## Lattice parameters b across crystals of space group F222 that contain silicon

Table entries give the lattice parameters b for 13 crystals of space group F222 that contain silicon. These values come from MACE-MPA-0 calculations carried out in MACE 0.3.16. The mean atomic mass requires no calculation of the crystal. It is fixed by the composition.

```
crystal     b (Å)  mean atomic mass (u)
TiVSi2Ge2    8.30                    50
TaSiGe       8.97                    94
TiWSi4       8.17                    57
Cd2CuAuSi2   8.16                    90
Si3GeSn2     7.21                    66
ScVSi4       8.25                    35
ZrMoSi4      8.33                    50
VWSi4        8.03                    58
TiMoSi4      8.16                    43
TiSiGe       8.40                    50
HfNiSi2Ge2   8.37                    73
Mg2CuAuSi2   8.06                    61
HfWSi4       8.32                    79
```

The lattice parameter b ranges from 7.21 Å for Si3GeSn2 to 8.97 Å for TaSiGe. The mean atomic mass and the lattice parameter b appear to vary independently of each other within this set.